## Calculated electron affinity and ionisation energy for films with (11-20) faces

Here are 12 films with (11-20) faces with their electron affinity and ionisation energy. The values come from HSE06@PBE calculations run in GPAW. Structures: relaxed earlier with PBEsol, then used as they were.

| crystal | crystal structure | film | electron affinity (eV) | ionisation energy (eV) |
|---|---|---|---|---|
| Li2NbBiO6(11-20) | R-3 | 5.2 Å | 5.32 | 7.978 |
| Al2AsP(11-20) | R3m | 13.8 Å | 4.33 | 5.896 |
| InAlN2(11-20) | R3m | 8.3 Å | 4.06 | 5.962 |
| Mg2ZnS3(11-20) | P-3m1 | 9.1 Å | 3.65 | 5.698 |
| Cd2PI(11-20) | P3m1 | 8.7 Å | 3.62 | 5.728 |
| Zn3HgS4(11-20) | P3m1 | 3.9 Å | 3.33 | 6.935 |
| Zn2TeSe(11-20) | P3m1 | 8.3 Å | 3.23 | 6.021 |
| MgSiN2(11-20) | R3m | 9.2 Å | 2.74 | 5.617 |
| HfSiC2(11-20) | R3m | 9.8 Å | 2.63 | 4.141 |
| Na4HgP2(11-20) | R-3m | 9.9 Å | 2.49 | 3.949 |
| AlN(11-20) | wurtzite | 9.3 Å | 2.48 | 6.776 |
| NaLiCl2(11-20) | R-3m | 5.6 Å | 1.58 | 7.186 |

Within this table, knowing the ionisation energy doesn't help much in guessing the electron affinity. The largest electron affinity belongs to Li2NbBiO6(11-20) (5.32 eV), the smallest to NaLiCl2(11-20) (1.58 eV).